**A survey of point defects in crystals that contain selenium by calculated gap between filled and empty levels and outward shift of the neighbours**

The table below collects the calculated gap between filled and empty levels and outward shift of the neighbours of 21 point defects in crystals that contain selenium, obtained with LDA in VASP.

```
crystal     crystal structure                                                                              defect  gap between filled and empty levels (eV)  mean outward shift of neighbours (Å)
Hg2SeS                  P-4m2                                                        Se vacancy, cell of 31 atoms                                      0.44                                 −0.69
Mg4Te3Se                 P3m1  Mg vacancy (site 2 of 4), −1% biaxial strain in the (0001) plane, cell of 31 atoms                                      0.00                                 −0.28
CdSe                 wurtzite                                                        Cd vacancy, cell of 35 atoms                                      0.00                                 −0.25
TiSnSeS3                 P3m1                                                  S-on-Sn antisite, cell of 24 atoms                                      0.00                                 −0.11
Ge2SeS                    R3m                                                         S vacancy, cell of 27 atoms                                      0.00                                 −0.10
SnPb2Se3                 P2/m                                          Se vacancy (site 4 of 4), cell of 23 atoms                                      0.00                                 −0.07
W2Se3S                   P3m1                                          Se vacancy (site 3 of 3), cell of 23 atoms                                      0.21                                 −0.06
HfSn2Se2S4               P3m1                          Se-on-Sn antisite (next to 3 S and 3 Se), cell of 36 atoms                                      0.48                                 −0.03
Sb2TeSe2                    –                                          Se-on-Te antisite, sheet, cell of 35 atoms                                      0.58                                 −0.02
NaAgSe                 P4/nmm                                                        Na vacancy, cell of 23 atoms                                      0.00                                 −0.01
SrSe2                  I4/mcm                                                        Sr vacancy, cell of 23 atoms                                      0.00                                 −0.01
Sn4Se3S5                  R3m                                    Se-on-S antisite (site 2 of 3), cell of 24 atoms                                      0.22                                  0.01
As2Se3                      –                            Se-on-As antisite (6-fold site), sheet, cell of 30 atoms                                      0.00                                  0.01
Sn4SeS7                   R3m                                    Se-on-S antisite (site 3 of 3), cell of 24 atoms                                      0.57                                  0.01
Pb2SeS                 P4/mmm                                 Pb vacancy (next to 2 S and 4 Se), cell of 31 atoms                                      0.00                                  0.02
PdPtSe2S2              P2_1/c                                                         S vacancy, cell of 23 atoms                                      0.10                                  0.03
MgHgSe2                  P3m1                                                 Se-on-Hg antisite, cell of 36 atoms                                      0.37                                  0.06
TlBiTeSe                  R3m                                                        Bi vacancy, cell of 27 atoms                                      0.00                                  0.09
SrAu2Se4               I4_1/a                                                 Se-on-Au antisite, cell of 28 atoms                                      0.00                                  0.10
ScBiTeSeS                   –                   Te-on-S antisite (next to 2 Bi and 4 Sc), sheet, cell of 20 atoms                                      0.58                                  0.14
HfSeS                       –                                                  S vacancy, sheet, cell of 35 atoms                                      0.00                                  0.40
```

No clear connection between the gap between filled and empty levels and the outward shift of the neighbours appears in these data. Between the Se vacancy in Hg2SeS and the S vacancy in HfSeS lies the full spread in outward shift of the neighbours, from −0.69 Å to 0.40 Å.